I calculated the band gap, mean nearest-neighbour distance and density of 8 crystals that contain antimony with SCAN, using VASP 6.6.1, and the values are collected below.

```
crystal             band gap (eV)  mean nearest-neighbour distance (Å)  density (g/cm³)
In3Sb2As (I-4m2)            0.000                               2.7442             5.66
InSb (zinc blende)          0.000                               2.8262             5.65
SnSb (zinc blende)          0.000                               2.9425             5.09
Ga2SbP (P-4m2)              0.295                               2.4670             5.00
GaAlSb2 (P-4m2)             0.529                               2.6597             4.86
Al2SbAs (R3m)               0.796                               2.5149             4.00
Ba4Sb2O (I4/mmm)            0.931                               3.0267             5.28
Na6SbAsO8 (P23)             3.207                               1.9845             3.40
```

For the 3 crystals that contain arsenic, the band gap averages 1.334 eV, while the others average 0.351 eV. The density and the band gap tend to run against each other: a higher density mostly comes with a smaller band gap. An exception to this tendency: Ba4Sb2O has a density of 5.28 g/cm³, above the 5.00 g/cm³ of Ga2SbP, but its band gap (0.931 eV) is larger than that of Ga2SbP (0.295 eV).